For this table we took 9 crystals that contain boron and ran PBE calculations in VASP 6.6.1 to get their densities. The mean atomic mass was simply worked out from each formula and was not part of the calculated results.

| crystal | density (g/cm³) | mean atomic mass (u) |
|---|---|---|
| TaZn2B3 (P6/mmm) | 8.8 | 57.4 |
| Na3B (I4/mmm) | 1.5 | 19.9 |
| SiB (P-6m2) | 2.2 | 19.4 |
| TaMo2B3 (P-3m1) | 9.8 | 67.5 |
| ZrTi2B3 (P6mm) | 4.8 | 36.6 |
| AlB2Sb3 (Cmc2_1) | 5.3 | 69.0 |
| IrB3 (I4/mmm) | 11.0 | 56.2 |
| AuB6 (Im-3m) | 4.8 | 37.4 |
| LiBC3 (P4mm) | 2.5 | 10.8 |

Crystals whose density was higher usually had a mean atomic mass that was higher as well, with some exceptions. One exception was IrB3 against AlB2Sb3. IrB3 had the higher density (11.0 g/cm³ against 5.3 g/cm³), yet its mean atomic mass was lower, 56.2 u against 69.0 u.

The atoms of AlB2Sb3 were heavier than those of IrB3, yet AlB2Sb3 came out less dense. That was because each atom occupied more volume, 21.7 Å³ compared with 8.5 Å³. The highest density in the table belonged to IrB3 (11.0 g/cm³), and the lowest density belonged to Na3B (1.5 g/cm³). With PBE, volumes tend to come out a little larger than measured, which makes densities a little too low.